The table below lists the formation energy and elastic constant C12 of 19 crystals of space group P3m1 that contain nitrogen, as calculated with MACE-MPA-0+D3(BJ) in MACE 0.3.16.

```
crystal	formation energy (eV/atom)	C12 (GPa)
AlGaPN	-0.49	66.36
AlGa2N3	-0.94	101.76
SiPbN2	-0.27	70.51
Ga6As5N	-0.21	65.31
Ga2BiN3	-0.14	92.75
YScAlN3	-1.65	131.17
BaSiN2	-0.35	72.93
YAlN2	-1.35	102.64
Al2PN	-0.81	86.05
InAlN2	-0.70	109.91
Al4GaInN6	-1.10	121.42
SiGeN2	-0.55	87.97
ScAlInN3	-1.06	154.46
GaAlN2	-1.09	125.06
GaIn5N6	-0.11	93.12
Al2GaIn3N6	-0.55	99.56
MgGeN2	-0.55	89.80
ScAl2InN4	-1.15	119.38
Al5GaN6	-1.40	135.79
```

- Of the crystals listed, GaIn5N6 has the highest formation energy, at -0.11 eV/atom, and YScAlN3 the lowest, at -1.65 eV/atom.
- As a rule, the crystals with the higher elastic constant C12 are those with the lower formation energy.
- An exception is found in GaIn5N6 and AlGaPN: GaIn5N6 has the higher elastic constant C12 of the two (93.12 GPa against 66.36 GPa), yet its formation energy is higher than that of AlGaPN (-0.11 eV/atom against -0.49 eV/atom).
- The mean formation energy is -1.02 eV/atom among the 12 crystals that contain aluminium and -0.31 eV/atom among those that do not.

Whether each of these crystals can actually be made is not established by such calculations. Some are known only on paper.